# The maximum atomic spin moment, degree of spin polarisation near the Fermi level and density of states near the Fermi level of crystals that contain arsenic

For 13 crystals that contain arsenic, the maximum atomic spin moment, degree of spin polarisation near the Fermi level and density of states near the Fermi level were computed with PBEsol in SIESTA 5.4.2, and the results appear in the table. The average atomic mass came from the formula alone, not from the calculations.

```
crystal,structure,max. spin moment of an atom (μB),degree of spin polarisation (%),mean atomic mass (u),DOS within 0.2 eV of the Fermi level (states/eV per atom)
Fe2AsBr,R3m,2.8,55,66.6,0.90
Mn2AsCl,P3m1,4.4,73,55.1,0.85
MnAs,zinc blende,3.6,6,64.9,0.79
CsFe2SiAs,I4mm,1.4,69,69.5,0.85
Fe3As,Pm-3n,2.3,34,60.6,0.65
Mn2AlAs3,P-6m2,3.1,2,60.3,0.60
BaCr2As2,I4/mmm,2.0,10,78.2,0.80
MnPtAs,half-Heusler,3.9,86,108.3,0.28
Cr2AlAs,P2_1,1.3,15,51.5,0.85
SrMnAuAs2,I-4m2,3.8,58,97.9,0.25
CaCo2As2,I4/mmm,0.6,21,61.6,0.56
SrVNiAs2,I-4m2,1.1,62,69.4,0.47
MnWAsP,P3m1,2.0,4,86.2,0.55
```

The degree of spin polarisation near the Fermi level ranged from 2 % for Mn2AlAs3 to 86 % for MnPtAs. No clear link between the mean atomic mass and the degree of spin polarisation near the Fermi level emerged from these values.